The entries in the table are the minimum optical phonon frequency, lattice parameter a, formation energy and maximum zone-centre phonon frequency without LO shift of 7 crystals of space group Imm2 that contain arsenic, computed with LDA in GPAW 26.7.0.

| crystal | min. optical phonon at Γ (cm⁻¹) | a (Å) | formation energy (eV/atom) | max. phonon at Γ, no LO shift (cm⁻¹) |
|---|---|---|---|---|
| AlIn2SbAs2 | 46 | 4.258 | -0.202 | 334.4 |
| Al3AsP2 | 107 | 3.893 | -0.560 | 438.4 |
| TaNbAs2 | 136 | 3.400 | -0.700 | 278.7 |
| AlGa2As2P | 77 | 3.937 | -0.397 | 425.7 |
| Nb2AsP | 162 | 3.335 | -0.946 | 383.2 |
| In3AsP2 | 58 | 4.161 | -0.221 | 331.1 |
| In3As2P | 53 | 4.209 | -0.216 | 315.3 |

The largest lattice parameter a in the table belongs to AlIn2SbAs2 (4.258 Å), the smallest to Nb2AsP (3.335 Å). In this table the order by lattice parameter a is the order by minimum optical phonon frequency turned upside down. Averaged over the 3 crystals that contain indium, the lattice parameter a is 4.209 Å. For the remaining crystals the mean is 3.641 Å.